For 8 crystals with the wurtzite structure, the density and volume per atom given here were calculated with PBEint, using GPAW 26.7.0. The mean atomic mass is not a result of the calculations but follows directly from the formula.

| crystal | mean atomic mass (u) | density (g/cm³) | volume per atom (Å³) |
|---|---|---|---|
| CdSe | 96 | 5.6 | 28.59 |
| GaAs | 72 | 5.2 | 23.29 |
| GaP | 50 | 4.0 | 20.82 |
| ZnS | 49 | 4.1 | 19.58 |
| MnS | 43 | 3.3 | 21.93 |
| GaN | 42 | 5.8 | 11.93 |
| AlN | 20 | 3.2 | 10.60 |
| SiC | 20 | 3.2 | 10.47 |

Of all entries, SiC has the smallest volume per atom at 10.47 Å³, and CdSe the largest at 28.59 Å³. Where the volume per atom is larger, the mean atomic mass is mostly higher as well. Not every pair follows the pattern. For MnS and GaP, the volumes per atom are 21.93 Å³ and 20.82 Å³, so MnS has the larger volume per atom, yet the mean atomic masses are 43 u and 50 u, and the mean atomic mass of MnS is the lower one. The series GaN 11.93 Å³, GaP 20.82 Å³, GaAs 23.29 Å³ replaces one element by the next heavier one in its group, and the volume per atom increases each time.